The table gives mean nearest-neighbour distance and formation energy for 13 crystals of two elements, calculated with PET-OMat-S in UPET. Unlike the other columns, mean atomic mass is taken from the formula, not calculated.

```
crystal            mean nearest-neighbour distance (Å)  mean atomic mass (u)  formation energy (eV/atom)
WC (wurtzite)                                     2.00                 97.93                       0.477
NiMo3 (Fm-3m)                                     2.67                 86.64                       0.223
HfNb (R-3m)                                       3.05                135.70                       0.210
CoRh (P4/nmm)                                     2.53                 80.92                       0.052
CoIr (P4/nmm)                                     2.56                125.58                       0.050
Al7Cu (Fm-3m)                                     2.81                 31.55                      −0.012
GaSe (P6_3/mmc)                                   2.71                 74.35                      −0.313
PtTe (R-3m)                                       2.63                161.34                      −0.358
TiSi2 (Immm)                                      2.66                 34.68                      −0.391
TiAl3 (I4/mmm)                                    2.71                 32.20                      −0.395
SrGa4 (I4/mmm)                                    2.78                 73.30                      −0.420
VSi2 (P6_222)                                     2.49                 35.70                      −0.482
Ti5Ge3 (P6_3/mcm)                                 2.60                 57.15                      −0.701
```

The table shows no clear tendency connecting mean nearest-neighbour distance with mean atomic mass. At the ends of the mean nearest-neighbour distance range stand WC, with 2.00 Å, and HfNb, with 3.05 Å.